## Computed work function and surface energy of films that contain tin

Calculated work function and surface energy of 7 films that contain tin are collected in the table. All values were obtained with PBE in GPAW with local orbitals.

| crystal | crystal structure | film | work function (eV) | surface energy (J/m²) |
|---|---|---|---|---|
| SiGe2Sn3C6(010) | Cm | 5.1 Å | 4.7 | 1.69 |
| AuPdSn2(11-20) | P-3m1 | 8.5 Å | 4.4 | 0.84 |
| CuAuSn2(11-20) | P-3m1 | 6.5 Å | 4.2 | 0.84 |
| CuAuSnBi(11-20) | P3m1 | 6.7 Å | 4.2 | 0.70 |
| ZnSnSb2(110) | I-42d | 6.8 Å | 4.5 | 0.51 |
| CuAuSn8(010) | C222 | 5.9 Å | 3.8 | 0.36 |
| Ge3Sn4(001) | C2/m | 12.3 Å | 4.1 | 0.32 |

- Where the surface energy is higher, the work function is usually larger too.
- The trend does not hold for CuAuSn2(11-20) and ZnSnSb2(110). Although the surface energy of CuAuSn2(11-20) is higher (0.84 J/m² compared with 0.51 J/m²), its work function is smaller, at 4.2 eV against 4.5 eV.
- Of the crystals in the table, SiGe2Sn3C6(010) has the highest surface energy (1.69 J/m²) and Ge3Sn4(001) the lowest surface energy (0.32 J/m²).